Crystals that contain lead: formation energy and mean nearest-neighbour distance

Here we compare 13 crystals that contain lead. For each one the table gives the formation energy and mean nearest-neighbour distance. The values come from PET-OMAD-S calculations in UPET.

```
crystal,structure,formation energy (eV/atom),mean nearest-neighbour distance (Å)
Pb2TeSe,R-3m,-0.447,3.102
HgPbSe2,P3m1,-0.233,2.721
Mg2ZnPbTe4,Cm,-0.513,2.738
Ag2PbAsP,P4mm,0.242,2.692
CdPbTe2,R-3m,-0.319,3.062
Ag3Pb3AsP2,P-6,0.076,2.788
CdPbS2,R-3m,-0.545,2.778
HgSnPbS3,I4mm,-0.355,2.658
ZnPbS2,P-4m2,-0.474,2.471
Pb4TeS3,Pm-3m,-0.439,3.038
ZnHg2PbSe4,R3m,-0.309,2.613
Ge2Pb5C3,R3m,1.095,2.451
KPbAs,P6_3/mmc,-0.121,3.157
```

In this table the formation energy and the mean nearest-neighbour distance show no clear relation.